Results for crystals of the WC type that contain hafnium: volume per atom and lattice parameter c

The table below lists volume per atom and lattice parameter c for 11 crystals of the WC type that contain hafnium, all calculated with PBE in VASP.

```
crystal  volume per atom (Å³)  c (Å)
HfN                    12.017  2.901
HfC                    13.166  2.909
HfFe                   16.748  3.934
HfS                    17.174  3.446
HfRe                   18.263  4.234
HfV                    18.577  4.462
HfGa                   19.566  4.620
LiHf                   20.734  5.454
MgHf                   21.902  5.466
ZrHf                   22.923  5.121
LuHf                   25.190  5.234
```

The volume per atom runs from 12.017 Å³ for HfN up to 25.190 Å³ for LuHf. As a rule, crystals with a larger volume per atom here also have a larger lattice parameter c, though not every pair follows it. The tendency does not hold for ZrHf compared with LiHf. Although the volume per atom of ZrHf is larger, at 22.923 Å³ against 20.734 Å³, its lattice parameter c of 5.121 Å is smaller than the 5.454 Å of LiHf. With PBE, volumes usually come out a little too large, so densities come out a little too low.